Values of longitudinal speed of sound and Debye temperature were computed with PET-MAD-S 1.6 in UPET for 10 crystals of space group Imm2. They are listed below.

```
crystal,longitudinal speed of sound (km/s),elastic Debye temperature (K)
Au3Sn,2.66,108.30
Mg2Hg3Te4Se,3.01,147.81
GaIn2P3,5.07,326.43
Al5Sb2As3,5.18,333.26
Si4SnC,6.97,499.49
Al3Ga2P4N,7.16,527.59
TaNb3N4,7.50,682.55
Al2Ga2InN5,7.74,637.04
Si5Ge2C3,8.30,687.20
ScAlGaN3,9.00,816.24
```

The Debye temperature and the longitudinal speed of sound tend to increase together: crystals with a higher Debye temperature mostly have a higher longitudinal speed of sound. The trend is broken by TaNb3N4 and Al2Ga2InN5. With 682.55 K, TaNb3N4 has a higher Debye temperature than Al2Ga2InN5 with 637.04 K, but the longitudinal speed of sound of TaNb3N4 (7.50 km/s) is lower than that of Al2Ga2InN5 (7.74 km/s). Separating the 4 crystals that contain nitrogen from the others gives mean Debye temperatures of 665.86 K and 350.42 K, respectively.